**Table of density, elastic constant C12 and mean nearest-neighbour distance for elemental crystals**

The table below gives the density, elastic constant C12 and mean nearest-neighbour distance of 13 elemental crystals, calculated with optB88-vdW in SIESTA.

| crystal | structure | density (g/cm³) | C12 (GPa) | mean nearest-neighbour distance (Å) |
|---|---|---|---|---|
| Pm | fcc | 7.273 | 35 | 3.6035 |
| Na | bcc | 1.071 | 8 | 3.5908 |
| Mg | fcc | 1.772 | 26 | 3.1820 |
| Cd | R-3m | 8.370 | 41 | 3.0626 |
| Li | fcc | 0.584 | 13 | 3.0331 |
| Te | P3_121 | 6.179 | 17 | 2.9903 |
| Te | P3_221 | 5.969 | 12 | 2.9586 |
| Li | bcc | 0.583 | 14 | 2.9497 |
| Al | fcc | 2.654 | 51 | 2.8796 |
| Au | bcc | 18.263 | 163 | 2.8547 |
| Ir | fcc | 21.753 | 234 | 2.7479 |
| Ru | fcc | 12.019 | 225 | 2.7029 |
| C | diamond | 3.409 | 122 | 1.5605 |

The largest mean nearest-neighbour distance in the table belongs to Pm, at 3.6035 Å, and the smallest to C, at 1.5605 Å. Where the elastic constant C12 is higher, the mean nearest-neighbour distance is generally smaller. The tendency does not hold for Pm and Te (P3_221). Here the crystal with the higher elastic constant C12, Pm (35 GPa against 12 GPa), has the larger mean nearest-neighbour distance (3.6035 Å against 2.9586 Å).